**Table of maximum shift of a host atom and gap between filled and empty levels: point defects in crystals that contain selenium**

This page collects calculated values of maximum shift of a host atom and gap between filled and empty levels for 10 point defects in crystals that contain selenium. All calculations were carried out in tblite 0.8.0 with GFN1-xTB.

```
crystal    crystal structure                                                                        defect  max. shift of a host atom (Å)  gap between filled and empty levels (eV)
WSeS                   P-6m2                                    W vacancy (next to 6 Se), cell of 23 atoms                          0.165                                       0.0
Mo4Se7S                   Pm                                             Mo interstitial, cell of 25 atoms                          1.350                                       0.0
Mo2SeS3                P-3m1                                             Mo interstitial, cell of 37 atoms                          1.552                                       0.0
W4SeS7                  P3m1                                     S vacancy (site 5 of 7), cell of 47 atoms                          0.073                                       0.3
PtSeS                      –                                           Se vacancy, sheet, cell of 35 atoms                          0.277                                       0.7
WSe2                P6_3/mmc                                              O interstitial, cell of 25 atoms                          0.113                                       0.9
Mo3Se2S4                   –                                           Se vacancy, sheet, cell of 35 atoms                          0.251                                       0.9
WMoSe4                 P-6m2    Mo-on-W antisite, +3% biaxial strain in the (0001) plane, cell of 24 atoms                          0.033                                       0.9
MoSeS                 P6_3mc  Se-on-S antisite, +1.5% biaxial strain in the (0001) plane, cell of 24 atoms                          0.023                                       1.2
W2MoSe2S4                 Cm                              Se-on-S antisite (site 1 of 4), cell of 27 atoms                          0.023                                       1.4
```

Taken as a whole, the entries with a larger gap between filled and empty levels show a smaller maximum shift of a host atom in most cases. A case that does not fit is the comparison of the Se vacancy in Mo3Se2S4 (gap between filled and empty levels 0.9 eV, maximum shift of a host atom 0.251 Å) with the S vacancy in W4SeS7 (gap between filled and empty levels 0.3 eV, maximum shift of a host atom 0.073 Å), where the larger gap between filled and empty levels is accompanied by a larger maximum shift of a host atom. Likewise, the Se vacancy in PtSeS has a larger gap between filled and empty levels than the W vacancy in WSeS (0.7 eV and 0.0 eV, respectively), but a larger maximum shift of a host atom (0.277 Å and 0.165 Å).